## The outward shift of the neighbours and maximum shift of a host atom of point defects in crystals that contain arsenic

The following table gives the calculated outward shift of the neighbours and maximum shift of a host atom of 9 point defects in crystals that contain arsenic. The calculations were carried out with PET-OMat-S in UPET 0.3.1.

| crystal | crystal structure | defect | mean outward shift of neighbours (Å) | max. shift of a host atom (Å) |
|---|---|---|---|---|
| Al2AsP | Pmn2_1 | As-on-P antisite, cell of 32 atoms | 0.067 | 0.068 |
| Al4GaAs4P | R3m | Ga-on-P antisite, cell of 40 atoms | 0.116 | 0.135 |
| Cd2SiGeAs4 | I-4 | As-on-Cd antisite (site 1 of 2), cell of 32 atoms | −0.027 | 0.049 |
| Ga2AsP | R3m | P-on-Ga antisite (next to 1 Ga and 3 P), cell of 28 atoms | −0.045 | 0.069 |
| AlAs | zinc blende | Al-on-As antisite, cell of 54 atoms | 0.101 | 0.101 |
| GaIn2SbAs2 | Imm2 | Sb-on-As antisite, cell of 30 atoms | 0.135 | 0.151 |
| Al3Ga2Sb2As3 | R3m | Al-on-Sb antisite (next to 4 Ga), cell of 30 atoms | −0.128 | 0.162 |
| Ga4Sb3As | Amm2 | As-on-Sb antisite (site 2 of 2), cell of 32 atoms | −0.130 | 0.140 |
| GaAs | zinc blende | As-on-Ga antisite, cell of 32 atoms | 0.119 | 0.119 |

At one end of the range lies the Al-on-Sb antisite in Al3Ga2Sb2As3, with a maximum shift of a host atom of 0.162 Å, and at the other end lies the As-on-Cd antisite in Cd2SiGeAs4, with a maximum shift of a host atom of 0.049 Å. The values of the outward shift of the neighbours are scattered without apparent order when they are set against the maximum shift of a host atom. Of the crystals listed, 3 contain antimony. Their mean maximum shift of a host atom is 0.151 Å, against 0.090 Å for the others. A nearly equal maximum shift of a host atom is found for the As-on-P antisite in Al2AsP (0.068 Å) and the P-on-Ga antisite in Ga2AsP (0.069 Å), whereas the outward shift of the neighbours is 0.067 Å for the former and −0.045 Å for the latter.